Below are density and mean nearest-neighbour distance of 20 crystals that contain indium. None of the values is measured. They were computed in VASP with PBE. The mean atomic mass is not a calculated result. It follows from the formula.

\begin{tabular}{lrrr}
\hline
crystal & mean atomic mass (u) & density (g/cm³) & mean nearest-neighbour distance (Å) \\
\hline
Na2AlInSi4O12 (C2) & 24.61 & 3.6 & 1.746 \\
Al3In3AsP5 (Cm) & 54.60 & 3.8 & 2.441 \\
InP2N3 (Cm) & 36.46 & 4.1 & 1.763 \\
GaInP2 (Pca2\_1) & 61.62 & 4.4 & 2.430 \\
GaIn5P6 (Pm) & 69.14 & 4.5 & 2.512 \\
GaIn3AsP3 (Pm) & 72.75 & 4.7 & 2.503 \\
In10SbAsP8 (Pm) & 79.63 & 4.8 & 2.594 \\
In6SbAsP4 (Cm) & 84.12 & 4.9 & 2.610 \\
In2CdSe4 (I-4) & 93.99 & 5.1 & 2.647 \\
In4SbP2N (Pmm2) & 82.12 & 5.3 & 2.494 \\
GaIn3Sb3As (Pmm2) & 106.80 & 5.4 & 2.754 \\
Al2In4As3N3 (Cm) & 65.00 & 5.4 & 2.169 \\
In2PO5 (P-1) & 42.58 & 5.4 & 1.786 \\
Sc4GaInN6 (C2/m) & 37.37 & 5.4 & 2.227 \\
ScInCdO4 (Imma) & 48.03 & 5.7 & 2.168 \\
GaInSbN (R3m) & 80.08 & 5.9 & 2.212 \\
In2Fe (Fmmm) & 95.16 & 8.0 & 2.755 \\
AlIn3Ag4 (P-6m2) & 100.37 & 8.2 & 2.892 \\
InAu2Sb3 (Imm2) & 145.67 & 8.4 & 2.739 \\
In3Au8Bi (P-6m2) & 177.43 & 14.3 & 2.850 \\
\hline
\end{tabular}

The mean nearest-neighbour distance spans from 1.746 Å for Na2AlInSi4O12 to 2.892 Å for AlIn3Ag4. The mean atomic mass and the mean nearest-neighbour distance tend to rise together. Crystals with a higher mean atomic mass mostly have a larger mean nearest-neighbour distance. GaInSbN and Al3In3AsP5 form an exception. GaInSbN has a higher mean atomic mass (80.08 u against 54.60 u). Its mean nearest-neighbour distance is smaller all the same (2.212 Å against 2.441 Å).

Not all of these crystals are known to be makeable. The calculations do not settle this. Some exist only on paper.